### Densities of states near the Fermi level across crystals of three elements

This table covers 14 crystals of three elements. Its columns give the densities of states near the Fermi level, computed with PBEsol using FLEUR MaX-R8.1. Before these calculations, the crystal structures had been relaxed. The method for that was r2SCAN. The mean atomic mass is not a calculated result. It follows directly from the formula.

```
crystal           structure  DOS within 0.2 eV of the Fermi level (states/eV per atom)  mean atomic mass (u)
Ni3Au3Sn2              R-3m                                                       0.49                   126
Al2W3Mo3                R32                                                       0.45                   112
InAg6Sn               P-6m2                                                       0.30                   110
Cu3SbTe4               C2/m                                                       0.41                   103
TaNi6W                P-6m2                                                       0.61                    90
SrGeSe3    cubic perovskite                                                       0.53                    79
Al6CuPt2              P-3m1                                                       0.34                    68
Al3Cu4Ru3                Pm                                                       0.54                    64
V2FeMo              Heusler                                                       0.56                    63
VWSi4                  Cmmm                                                       0.33                    58
Ti3WSi4                Pmm2                                                       0.51                    55
Ni2SiGe                P2_1                                                       0.38                    55
Nb5C2N3               P-6m2                                                       0.45                    53
MgZnS2               P4/mmm                                                       0.17                    38
```

Does the mean atomic mass follow the density of states near the Fermi level? In this table, not in any clear way. TaNi6W has the highest density of states near the Fermi level here, 0.61 states/eV per atom. MgZnS2 has the lowest, 0.17 states/eV per atom.